Crystals of space group P-6m2 that contain tellurium: Poisson's ratio and lattice parameter a

For 8 crystals of space group P-6m2 that contain tellurium, the table lists Poisson's ratio and lattice parameter a as calculated at the PBE+D3(BJ) level in GPAW.

| crystal | Poisson's ratio | a (Å) |
|---|---|---|
| WMoTe4 | 0.16 | 3.4887 |
| WMoTe2Se2 | 0.18 | 3.3760 |
| MoTeSe | 0.19 | 3.3787 |
| WMoTe2S2 | 0.21 | 3.3024 |
| Ga2TeSe | 0.25 | 3.9348 |
| GaInTe2 | 0.25 | 4.1905 |
| InTe | 0.26 | 4.3066 |
| GaInTeSe | 0.27 | 4.0492 |

As a rule, a higher Poisson's ratio goes with a larger lattice parameter a in this table, with some exceptions. WMoTe2S2 goes against this. Its Poisson's ratio is higher than that of WMoTe4 (0.21 against 0.16), yet its lattice parameter a is smaller (3.3024 Å against 3.4887 Å). At the top end of lattice parameter a is InTe with 4.3066 Å. At the bottom end is WMoTe2S2 with 3.3024 Å.

I cannot tell from these calculations whether every crystal listed can be made, and some are known only on paper.